### Crystals that contain tellurium: band gap, density, formation energy and volume per atom

Given below: band gap, density, formation energy and volume per atom of 10 crystals that contain tellurium. All values were calculated with RPBE, using GPAW.

```
crystal          band gap (eV)  density (g/cm³)  formation energy (eV/atom)  volume per atom (Å³)
MgPbTeSe (P3m1)          1.027             4.68                       −0.68                  38.8
CdTe (wurtzite)          0.654             5.30                       −0.51                  37.6
MgSnTeSe (P3m1)          0.597             4.05                       −0.59                  35.8
Cd2TeSe (P3m1)           0.277             5.25                       −0.55                  34.1
Cd2TeSe (R3m)            0.280             5.26                       −0.56                  34.1
Hg3TeSeS (P3m1)          0.000             7.09                       −0.07                  32.8
Zn3TeSeS (P3m1)          0.412             4.78                       −0.61                  25.2
Ge4TeS3 (Pm-3m)          0.000             4.70                       −0.03                  22.7
Zr3Te2S (R32)            0.000             6.88                       −0.99                  22.6
Mn2TeO (P3m1)            0.000             5.16                       −0.48                  20.4
```

Volume per atom: maximum 38.8 Å³ (MgPbTeSe), minimum 20.4 Å³ (Mn2TeO). Crystals with a larger volume per atom mostly have a larger band gap as well. An exception: the volume per atom of Cd2TeSe (P3m1) is larger than that of Zn3TeSeS (34.1 Å³ against 25.2 Å³), but its band gap is smaller (0.277 eV against 0.412 eV). The 4 crystals that contain sulfur have a mean volume per atom of 25.8 Å³, the others one of 33.5 Å³.

Band gaps calculated with RPBE are usually smaller than measured ones. RPBE: volumes usually slightly too large, densities slightly too low.